## Crystals of space group R3m: density and mean nearest-neighbour distance

Below are the density and mean nearest-neighbour distance of 15 crystals of space group R3m. We calculated them with PBEsol, using VASP. The mean atomic mass is not a calculated result. It follows directly from the formula.

```
crystal       density (g/cm³)  mean nearest-neighbour distance (Å)  mean atomic mass (u)
AlSbO3                    5.8                                1.899                  39.3
Si2Ge2C                   4.2                                2.118                  42.7
Zn3Cd2O5                  6.2                                2.021                  50.1
SrAsH                     4.2                                1.954                  54.5
NbSnC2                    6.5                                2.099                  58.9
Mg5Hg2TeS6                4.0                                2.489                  60.2
InB6Sb5P2                 5.6                                2.186                  60.7
Hf2Ti2WC5                10.6                                2.195                  69.7
Al3Ga2Sb3As2              4.6                                2.549                  73.6
Zn4CdSe5                  5.4                                2.455                  76.9
Cs3LuBr3Cl3               3.7                                2.879                  92.0
BaHfPCl                   6.6                                2.730                  95.6
Sb3AsSe3                  5.5                                2.478                  96.7
GaInBi2                   7.2                                2.784                 150.6
ZnHg6Te6Se                7.6                                2.758                 151.0
```

The mean nearest-neighbour distance ranges from 1.899 Å for AlSbO3 to 2.879 Å for Cs3LuBr3Cl3. Crystals with a larger mean nearest-neighbour distance tend to have a higher mean atomic mass as well. The rule is not strict. Si2Ge2C and SrAsH break the pattern. With 2.118 Å against 1.954 Å, Si2Ge2C has the larger mean nearest-neighbour distance. Its mean atomic mass of 42.7 u is lower than the 54.5 u of SrAsH. BaHfPCl has a mean nearest-neighbour distance of 2.730 Å, and ZnHg6Te6Se one of 2.758 Å. That is nearly the same. Yet the mean atomic mass is 95.6 u for BaHfPCl and 151.0 u for ZnHg6Te6Se.